The table below lists 21 crystals of space group R3m with their minimum optical phonon frequency and elastic constant C11, all calculated with PET-OMat-S in UPET 0.3.1.

| crystal | min. optical phonon at Γ (cm⁻¹) | C11 (GPa) |
|---|---|---|
| YSc2Al2N5 | 97.74 | 378 |
| CdPbTe2 | 17.20 | 32 |
| TiNbSiC | 162.71 | 246 |
| Li2IBr | 32.86 | 25 |
| VGe2B | 75.92 | 158 |
| AlGa6Sb7 | 26.42 | 91 |
| BaSrHf2Pd4Bi4 | 25.84 | 109 |
| Be2Cd5S7 | 26.17 | 72 |
| CuSbS2 | 26.70 | 38 |
| Cr2Pt2SnSb | 53.37 | 155 |
| Si3Ge2Sn2C3 | 56.81 | 175 |
| AlBBiAs | 65.87 | 129 |
| ZrTiNb2N4 | 105.38 | 391 |
| ZrNbSiC | 147.12 | 234 |
| CdHg6Te4Se3 | 13.90 | 58 |
| CdZnS2 | 54.70 | 93 |
| ZnAlPS | 88.32 | 135 |
| Zn2Ga2C3 | 78.64 | 184 |
| Mg2BeCd2Te5 | 21.35 | 54 |
| V2NiMoSi2 | 117.00 | 212 |
| NaSbSeS | 57.51 | 77 |

- CdHg6Te4Se3 sits at the low end with a minimum optical phonon frequency of 13.90 cm⁻¹, and TiNbSiC at the high end with 162.71 cm⁻¹.
- There is a tendency for the elastic constant C11 to be higher where the minimum optical phonon frequency is higher.
- Li2IBr and BaSrHf2Pd4Bi4 go against this: the minimum optical phonon frequency of Li2IBr is higher (32.86 cm⁻¹ against 25.84 cm⁻¹), yet its elastic constant C11 is lower (25 GPa against 109 GPa).
- Averaged over the 3 entries that contain niobium, the minimum optical phonon frequency is 138.40 cm⁻¹. The remaining crystals average 52.02 cm⁻¹.